For 7 films with (11-20) faces, the electron affinity, ionisation energy and minimum direct gap were calculated with vdW-DF2 using SIESTA 5.4.2, and the values are given below. Before the values were calculated, the structures were relaxed with PBEsol.

\begin{tabular}{lrrrrr}
\hline
crystal & crystal structure & film & electron affinity (eV) & ionisation energy (eV) & minimum direct gap (eV) \\
\hline
InGaZnO4(11-20) & R3m & 6.6 Å & 4.977 & 6.63 & 1.7 \\
GaInN2(11-20) & P3m1 & 10.1 Å & 4.899 & 5.66 & 0.8 \\
AlGaInN3(11-20) & P3m1 & 8.1 Å & 4.535 & 5.51 & 1.0 \\
ZnCd2HgO4(11-20) & P3m1 & 3.5 Å & 4.211 & 5.48 & 1.4 \\
GaInSbAs(11-20) & R3m & 8.6 Å & 4.012 & 4.80 & 0.8 \\
Al2Ga2InP5(11-20) & R3m & 3.9 Å & 3.683 & 5.77 & 2.2 \\
Sc3C2F(11-20) & P-3m1 & 5.0 Å & 2.873 & 3.08 & 0.3 \\
\hline
\end{tabular}

- Of all entries, Al2Ga2InP5(11-20) has the largest minimum direct gap, at 2.2 eV, while Sc3C2F(11-20) has the smallest, at 0.3 eV.
- Where the minimum direct gap is larger, the ionisation energy is mostly higher too.
- This tendency is not followed by ZnCd2HgO4(11-20) and GaInN2(11-20). Although ZnCd2HgO4(11-20) has the larger minimum direct gap (1.4 eV, compared with 0.8 eV for GaInN2(11-20)), its ionisation energy of 5.48 eV is lower than the 5.66 eV of GaInN2(11-20).